### Calculated minimum direct gaps for crystals that contain oxygen

For 20 crystals that contain oxygen, we calculated the minimum direct gaps with PBE+D3(BJ), using VASP 6.6.1. The results are collected in the table that follows. Before these calculations, each structure was relaxed with another method, PBE. Unlike the other columns, the mean atomic mass requires no calculation of the crystal. The formula alone fixes it.

| crystal | mean atomic mass (u) | minimum direct gap (eV) |
|---|---|---|
| SiO2 (C2) | 20.0 | 5.6 |
| RbPH2O4 (P2_1/c) | 22.8 | 5.2 |
| LuAl3O6 (R-3) | 35.2 | 4.7 |
| MgAl2O4 (Imma) | 20.3 | 4.5 |
| CaO (rock salt) | 28.0 | 4.0 |
| AlGaO3 (R-3) | 28.9 | 3.9 |
| Li2GeO3 (Cmc2_1) | 22.4 | 3.7 |
| Al3InO6 (R-3) | 29.2 | 3.6 |
| SnSiO4 (C222_1) | 35.1 | 3.0 |
| AsPO5 (Cc) | 26.6 | 2.8 |
| SnO2 (C222_1) | 50.2 | 2.1 |
| SnSiO4 (Pmn2_1) | 35.1 | 1.7 |
| Mg2Zn3O5 (Imm2) | 32.5 | 1.5 |
| MgZnIn4O8 (F-43m) | 48.4 | 1.5 |
| MgZn3O4 (Amm2) | 35.6 | 1.3 |
| Zn3Sn2O5 (Imm2) | 51.4 | 1.0 |
| Cs2O (R-3m) | 93.9 | 1.0 |
| ZnO (wurtzite) | 40.7 | 0.7 |
| GeSnO4 (Cmmm) | 42.6 | 0.7 |
| Na2CdSnO4 (P-6m2) | 42.6 | 0.5 |

On the whole, the minimum direct gap and the mean atomic mass move in opposite directions: where the minimum direct gap is larger, the mean atomic mass is usually lower. One exception is LuAl3O6. Its minimum direct gap of 4.7 eV is larger than the 2.8 eV of AsPO5, but its mean atomic mass, at 35.2 u, is higher than that of AsPO5, at 26.6 u. Likewise, when SnO2 is compared with MgZn3O4, the minimum direct gap is larger for SnO2 (2.1 eV, against 1.3 eV for MgZn3O4), but the mean atomic mass of SnO2 is higher than that of MgZn3O4, with 50.2 u against 35.6 u. The 5 crystals that contain zinc have a mean minimum direct gap of 1.2 eV, while the rest average 3.1 eV.